### Computed maximum atomic spin moment and density of states near the Fermi level of crystals that contain manganese

We look at 9 crystals that contain manganese in this table. The maximum atomic spin moment and density of states near the Fermi level were calculated with LDA, using Quantum ESPRESSO. The crystal structures were relaxed beforehand with a different method, PBE. The mean atomic mass is listed for comparison. It is worked out from the formula alone.

<table>
<tr><th>crystal</th><th>mean atomic mass (u)</th><th>max. spin moment of an atom (μB)</th><th>DOS within 0.2 eV of the Fermi level (states/eV per atom)</th></tr>
<tr><td>Mn2Ni (I4/mmm)</td><td>56.19</td><td>0.0</td><td>1.720</td></tr>
<tr><td>MnCoPdPt (P4mm)</td><td>103.84</td><td>3.0</td><td>1.487</td></tr>
<tr><td>MnNi6Pt (P4/mmm)</td><td>75.27</td><td>3.1</td><td>1.584</td></tr>
<tr><td>MnFeNi6 (P4/mmm)</td><td>57.87</td><td>3.1</td><td>0.791</td></tr>
<tr><td>MnZnNi2 (Pmmm)</td><td>59.43</td><td>3.2</td><td>0.472</td></tr>
<tr><td>BaMnSb2 (I4/mmm)</td><td>108.95</td><td>3.6</td><td>0.934</td></tr>
<tr><td>MnFePdPt (P4mm)</td><td>103.07</td><td>3.7</td><td>1.214</td></tr>
<tr><td>MnFePt6 (P4/mmm)</td><td>160.16</td><td>3.7</td><td>0.914</td></tr>
<tr><td>MnCuTe2 (R-3m)</td><td>93.42</td><td>3.9</td><td>0.421</td></tr>
</table>

Compare the maximum atomic spin moment with the density of states near the Fermi level. On the whole, a larger maximum atomic spin moment comes with a lower density of states near the Fermi level. The tendency does not always hold. For MnFePdPt the maximum atomic spin moment is 3.7 μB, for MnFeNi6 it is 3.1 μB. The density of states near the Fermi level of MnFePdPt is 1.214 states/eV per atom, which is higher than the 0.791 states/eV per atom of MnFeNi6. The same happens with MnFePt6 and MnZnNi2. MnFePt6 has a larger maximum atomic spin moment than MnZnNi2 (3.7 μB vs. 3.2 μB). But the density of states near the Fermi level of MnFePt6 is higher: 0.914 states/eV per atom vs. 0.472 states/eV per atom. The 4 crystals that contain nickel have a mean maximum atomic spin moment of 2.4 μB. For the others the mean is 3.6 μB. The largest maximum atomic spin moment belongs to MnCuTe2 (3.9 μB). The smallest maximum atomic spin moment belongs to Mn2Ni (0.0 μB).